### Crystals of three elements: density and Debye temperature

The table below gives the density and Debye temperature of 15 crystals of three elements. All values come from SevenNet-l3i5 calculations carried out in SevenNet.

| crystal | density (g/cm³) | elastic Debye temperature (K) |
|---|---|---|
| CoNiPt2 (P2/m) | 15.54 | 308.47 |
| Y3TiO6 (R3) | 4.93 | 415.40 |
| NbFeSb (half-Heusler) | 8.45 | 352.54 |
| Ta2BP (R-3m) | 11.84 | 333.93 |
| Al2BiP (R-3m) | 5.70 | 250.39 |
| ZrNb3O8 (Cmmm) | 6.35 | 438.86 |
| FeCo2Ni (P2/m) | 8.63 | 418.10 |
| GdYTe2 (P-6m2) | 6.90 | 202.35 |
| LaLuF6 (P2/m) | 5.59 | 315.05 |
| Cs2Pb3Bi (R-3m) | 7.62 | 96.85 |
| BaSiO3 (cubic perovskite) | 6.27 | 598.78 |
| CaMgGe (half-Heusler) | 2.90 | 340.02 |
| Co4SiGe3 (R3) | 8.28 | 378.61 |
| CoRu2Sn (Pm-3m) | 10.78 | 229.66 |
| Cd6TeS5 (P3m1) | 4.81 | 193.75 |

We find no clear connection between the Debye temperature and the density of these crystals. For Ta2BP the Debye temperature is 333.93 K, for CaMgGe it is 340.02 K, almost the same. The density, in contrast, differs clearly: 11.84 g/cm³ and 2.90 g/cm³. CoNiPt2 shows the highest density in the table (15.54 g/cm³), while CaMgGe shows the lowest (2.90 g/cm³).